## Table of elastic constant C12 and Young's modulus for crystals of space group P-43m

The table lists the elastic constant C12 and Young's modulus of 10 crystals of space group P-43m. All values were calculated with MACE-MPA-0 in MACE.

| crystal | C12 (GPa) | Young's modulus (GPa) |
|---|---|---|
| Na3CuI4 | 14.0 | 8.77 |
| Rb4VS4 | 2.3 | 11.26 |
| Y2Mg3Bi4 | 32.0 | 12.86 |
| NaLi3TiSe4 | 13.5 | 19.91 |
| W4GeC3 | 88.3 | 30.42 |
| Ge3Sn5 | 35.3 | 36.69 |
| NaLi4Ag3S4 | 32.4 | 41.88 |
| Mg3Ni3P4 | 76.8 | 71.83 |
| Si3Ge5 | 55.8 | 109.34 |
| Al4PN3 | 125.2 | 184.21 |

Among these crystals, the Young's modulus of Al4PN3 is highest, at 184.21 GPa. The Young's modulus of Na3CuI4 is lowest, at 8.77 GPa. The table shows a trend. Where the elastic constant C12 is higher, the Young's modulus is mostly higher. The trend does not hold for W4GeC3 and NaLi4Ag3S4. Elastic constant C12: 88.3 GPa for W4GeC3, 32.4 GPa for NaLi4Ag3S4. Young's modulus: 30.42 GPa for W4GeC3, 41.88 GPa for NaLi4Ag3S4. So W4GeC3 has the higher elastic constant C12, but its Young's modulus is lower.